VASP calculations with TPSS gave the minimum direct gaps of the 20 crystals of four elements in the table. All crystal structures had been relaxed with PBE before these calculations. The mean atomic mass is given by the formula rather than calculated. Such calculations cannot tell whether all of these crystals can be prepared. Some of them are known only on paper.

| crystal | structure | minimum direct gap (eV) | mean atomic mass (u) |
|---|---|---|---|
| KHf2BiO6 | Amm2 | 3.9 | 70 |
| ZrHf2SiO8 | Amm2 | 3.8 | 50 |
| SrZrAl2O6 | R32 | 3.6 | 33 |
| ZrTa2CdO8 | Cm | 3.5 | 58 |
| HfGeN2O | Cc | 3.5 | 59 |
| SrZr2PbO6 | Pmm2 | 3.4 | 57 |
| Sr2ZrSnO6 | P4/mmm | 2.9 | 48 |
| NbInPb2O6 | Amm2 | 2.9 | 72 |
| Ba2TaBiO6 | Fm-3m | 2.7 | 76 |
| SrCaTi2O6 | Amm2 | 2.6 | 32 |
| CsCdIF2 | Pmmm | 2.5 | 82 |
| ZrTiPb2O6 | Pmm2 | 2.4 | 65 |
| Sr2ZnMoO6 | Fm-3m | 2.4 | 43 |
| Al4GaInN6 | Cm | 2.3 | 31 |
| Y2Al3GaN6 | Cm | 2.3 | 34 |
| HfTiGe2O6 | Pmm2 | 2.2 | 47 |
| CsPbBr2Cl | P4/mmm | 1.9 | 107 |
| RbBa2PCl2 | P-6m2 | 1.6 | 77 |
| Cd3Pb2TeSe4 | Cm | 1.3 | 120 |
| TaNbGa2N4 | P-6m2 | 0.5 | 59 |

No consistent trend links minimum direct gap and mean atomic mass in these data. The 13 crystals that contain oxygen have a mean minimum direct gap of 3.1 eV, the others one of 1.8 eV. The minimum direct gap is largest for KHf2BiO6 (3.9 eV) and smallest for TaNbGa2N4 (0.5 eV).